The table lists the change in volume per atom, distance to the site's neighbours and substitution energy of 7 point defects in crystals that contain oxygen, which we calculate with r2SCAN in the unnamed code.

```
crystal   crystal structure                                                                 defect  change in volume (%)  mean distance to neighbours (Å)  substitution energy (eV)
MgZnO2                 R-3m                                             Bi-doped, cell of 32 atoms                  6.63                           2.3341                      5.25
Mg2Zn3O5                R3m                                             As-doped, cell of 40 atoms                  3.58                           2.2912                      5.51
Mg2ZnO3               P-3m1                                             Cu-doped, cell of 48 atoms                  0.03                           2.1224                      4.99
Ti4O5                  I4/m                                             Ag-doped, cell of 36 atoms                  2.43                           2.2947                      4.54
Sr3V2O8                R-3m                                              S-doped, cell of 52 atoms                  2.82                           2.1411                      3.14
MgZn3O4                  Cm  Ga-doped, −2.4% biaxial strain in the (11-20) plane, cell of 32 atoms                  0.54                           1.8752                      0.25
Ba3Nb2O8               R-3m                                             Ge-doped, cell of 26 atoms                 −1.59                           1.7604                      6.13
```

The change in volume per atom ranges from −1.59 % for Ge-doped Ba3Nb2O8 to 6.63 % for Bi-doped MgZnO2. Crystals with a larger change in volume per atom mostly have a larger distance to the site's neighbours as well. The tendency does not hold for As-doped Mg2Zn3O5 and Ag-doped Ti4O5. Although As-doped Mg2Zn3O5 has the larger change in volume per atom of the two, 3.58 % against 2.43 %, its distance to the site's neighbours of 2.2912 Å is smaller than the 2.2947 Å of Ag-doped Ti4O5.

Each defect is neutral, and its energy counts atoms exchanged with the pure elements.